**Table of band gaps for crystals of three elements**

This table collects calculated band gaps for 13 crystals of three elements. The method throughout is rev-vdW-DF2, and the program is CP2K. Before these calculations, the structures had been relaxed with another method, r2SCAN. The mean atomic mass listed here follows from the formula alone and is not an output of the calculations.

```json
[
  {"crystal": "Si3GeO8 (C2)", "mean atomic mass (u)": 23.7, "band gap (eV)": 4.75},
  {"crystal": "NaSbF4 (R-3m)", "mean atomic mass (u)": 36.8, "band gap (eV)": 3.76},
  {"crystal": "LiCO2 (P2_1/c)", "mean atomic mass (u)": 12.7, "band gap (eV)": 3.36},
  {"crystal": "Si3Sn3N8 (R3)", "mean atomic mass (u)": 39.5, "band gap (eV)": 1.53},
  {"crystal": "AlGaS3 (C2/m)", "mean atomic mass (u)": 38.6, "band gap (eV)": 1.49},
  {"crystal": "Si4PbC5 (Cm)", "mean atomic mass (u)": 38.0, "band gap (eV)": 0.87},
  {"crystal": "Y2H2C (I-4m2)", "mean atomic mass (u)": 38.4, "band gap (eV)": 0.40},
  {"crystal": "AgAu2Pt3 (C2)", "mean atomic mass (u)": 181.2, "band gap (eV)": 0.00},
  {"crystal": "Ti3Al2Mo (P-3m1)", "mean atomic mass (u)": 48.9, "band gap (eV)": 0.00},
  {"crystal": "ZrHf5N6 (C2/m)", "mean atomic mass (u)": 89.0, "band gap (eV)": 0.00},
  {"crystal": "Ta2VC3 (P-3m1)", "mean atomic mass (u)": 74.8, "band gap (eV)": 0.00},
  {"crystal": "ZrTiSi4 (Amm2)", "mean atomic mass (u)": 41.9, "band gap (eV)": 0.00},
  {"crystal": "Zr2SnC (P6_3/mmc)", "mean atomic mass (u)": 78.3, "band gap (eV)": 0.00}
]
```

For the 3 crystals that contain zirconium, the mean band gap comes to 0.00 eV. The remaining crystals give a mean of 1.62 eV. As a rule, crystals with a higher mean atomic mass have a smaller band gap, though the tendency is not strict. Compare Si3Sn3N8 with Si4PbC5: the mean atomic mass of Si3Sn3N8 is higher (39.5 u against 38.0 u), while its band gap is larger (1.53 eV against 0.87 eV). This runs against the tendency.